Each row of the table is one of 9 crystals of space group P-3m1, and the columns give the net spin moment per atom and density. These numbers were not measured but calculated, with PBEsol in VASP.

| crystal | net moment per atom (μB) | density (g/cm³) |
|---|---|---|
| Rb2ZnCuCl6 | 0.100 | 3.478 |
| Ba2EuSi6 | 0.767 | 4.784 |
| K2IrF6 | 0.111 | 4.817 |
| CdFe2SiO6 | 0.663 | 5.469 |
| ErAl2Ge2 | 0.479 | 5.984 |
| LaFeO3 | 1.000 | 6.275 |
| MnCr2Sb3 | 1.330 | 7.602 |
| Mn3Ga2Co6Ge | 1.090 | 9.024 |
| CrAuTe2 | 0.785 | 9.280 |

The net spin moment per atom and the density tend to go together here. In most cases, a crystal whose net spin moment per atom is larger also has a density that is higher, although there can be exceptions. We can see an exception when we compare Ba2EuSi6 with ErAl2Ge2. Ba2EuSi6 has the larger net spin moment per atom (0.767 μB against 0.479 μB), and yet its density of 4.784 g/cm³ is lower than the 5.984 g/cm³ of ErAl2Ge2. Among these crystals, the density is highest for CrAuTe2, where it reaches 9.280 g/cm³. It is lowest for Rb2ZnCuCl6, at 3.478 g/cm³.